The table lists the density and volume per atom of 10 crystals of two elements, which we calculate with vdW-DF2 in VASP. Unlike the other columns, the mean atomic mass follows directly from the formula.

```
crystal  structure  density (g/cm³)  mean atomic mass (u)  volume per atom (Å³)
WC         WC type             14.6                 97.93                  11.2
AlRu     CsCl type              7.4                 64.03                  14.3
YSb      rock salt              5.4                105.33                  32.2
TaF3     ReO3 type              5.4                 59.49                  18.4
TiO        WC type              5.1                 31.93                  10.3
Al2O3         R-3c              3.8                 20.39                   9.0
ZnS       wurtzite              3.7                 48.72                  21.6
NaI      rock salt              3.5                 74.95                  35.4
SiC         P6_3mc              3.1                 20.05                  10.8
ScF3     ReO3 type              2.5                 25.49                  17.2
```

Of all entries, WC shows the highest density (14.6 g/cm³) and ScF3 the lowest density (2.5 g/cm³). We see mean atomic mass and density move together in most rows: a crystal with a higher mean atomic mass usually has a higher density.

NaI and TiO go against this tendency. The mean atomic mass of NaI is higher (74.95 u against 31.93 u), yet its density is lower (3.5 g/cm³ against 5.1 g/cm³). The volume per atom of NaI is 35.4 Å³, while that of TiO is 10.3 Å³. This difference outweighs the heavier atoms of NaI and makes it the less dense crystal.